Calculated density, Poisson's ratio, density of states near the Fermi level and elastic constant C13 of crystals that contain magnesium

The following table reports calculated density, Poisson's ratio, density of states near the Fermi level and elastic constant C13 for 7 crystals that contain magnesium, obtained with PBE in SIESTA.

<table>
<tr><th>crystal</th><th>structure</th><th>density (g/cm³)</th><th>Poisson's ratio</th><th>DOS within 0.2 eV of the Fermi level (states/eV per atom)</th><th>C13 (GPa)</th></tr>
<tr><td>La2MgAu2Sn</td><td>P3m1</td><td>8.4</td><td>0.37</td><td>1.0</td><td>40.7</td></tr>
<tr><td>Mg3Cu2O5</td><td>I4/mmm</td><td>4.8</td><td>0.26</td><td>0.3</td><td>101.0</td></tr>
<tr><td>Li2MgBi</td><td>P4/mmm</td><td>4.8</td><td>0.18</td><td>0.3</td><td>14.9</td></tr>
<tr><td>MgGeSbN</td><td>P3m1</td><td>4.4</td><td>0.30</td><td>0.1</td><td>18.6</td></tr>
<tr><td>Li2MgSn</td><td>P4/mmm</td><td>3.3</td><td>0.23</td><td>0.3</td><td>27.1</td></tr>
<tr><td>Li2MgSb</td><td>P4/mmm</td><td>3.3</td><td>0.17</td><td>0.2</td><td>13.4</td></tr>
<tr><td>Mg2AsH</td><td>P4/mmm</td><td>3.1</td><td>0.23</td><td>0.1</td><td>15.1</td></tr>
</table>

The highest elastic constant C13 in the table belongs to Mg3Cu2O5 (101.0 GPa) and the lowest elastic constant C13 to Li2MgSb (13.4 GPa). A higher elastic constant C13 is, for most of the crystals, accompanied by a higher Poisson's ratio. This trend is not without exceptions. Mg3Cu2O5 has a higher elastic constant C13 than La2MgAu2Sn (101.0 GPa against 40.7 GPa), yet its Poisson's ratio is lower (0.26 against 0.37).